Below, 10 films that contain magnesium are listed together with their minimum direct gap, ionisation energy and electron affinity. All values were computed in VASP 6.6.1 with HSE06. Prior to these calculations, all structures were relaxed with r2SCAN.

<table>
<tr><th>crystal</th><th>crystal structure</th><th>film</th><th>minimum direct gap (eV)</th><th>ionisation energy (eV)</th><th>electron affinity (eV)</th></tr>
<tr><td>MgSc2GeO6(010)</td><td>P2_1/c</td><td>5.3 Å</td><td>4.866</td><td>7.36</td><td>2.5</td></tr>
<tr><td>Mg2SeS(11-20)</td><td>–</td><td>8 Å, S at the surface</td><td>4.072</td><td>6.98</td><td>2.9</td></tr>
<tr><td>MgSe(11-20)</td><td>–</td><td>8 Å, Se at the surface</td><td>3.859</td><td>6.94</td><td>3.1</td></tr>
<tr><td>MgO(11-20)</td><td>wurtzite</td><td>5.0 Å</td><td>4.196</td><td>6.39</td><td>2.2</td></tr>
<tr><td>MgGeP2(010)</td><td>Pna2_1</td><td>4.1 Å</td><td>2.329</td><td>6.25</td><td>3.9</td></tr>
<tr><td>Mg2Zn2CdTe5(010)</td><td>Imm2</td><td>8.9 Å</td><td>2.728</td><td>5.97</td><td>3.2</td></tr>
<tr><td>MgZnCd3Te5(11-20)</td><td>R3m</td><td>6.8 Å</td><td>2.461</td><td>5.85</td><td>3.4</td></tr>
<tr><td>CaMg2Sb2(10-11)</td><td>P-3m1</td><td>17.7 Å</td><td>1.643</td><td>5.29</td><td>3.8</td></tr>
<tr><td>MgPb3S4(10-10)</td><td>R-3m</td><td>3.5 Å</td><td>1.061</td><td>4.85</td><td>3.8</td></tr>
<tr><td>Mg2TaN3(010)</td><td>C2/m</td><td>4.6 Å</td><td>0.428</td><td>4.81</td><td>4.5</td></tr>
</table>

The electron affinity ranges from 2.2 eV for MgO(11-20) to 4.5 eV for Mg2TaN3(010). Electron affinity and minimum direct gap are negatively correlated in this set: crystals whose electron affinity is larger mostly have a smaller minimum direct gap. MgGeP2(010) and MgPb3S4(10-10) run counter to this tendency. With 3.9 eV, MgGeP2(010) has a larger electron affinity than MgPb3S4(10-10) with 3.8 eV, but a larger minimum direct gap: 2.329 eV compared with 1.061 eV.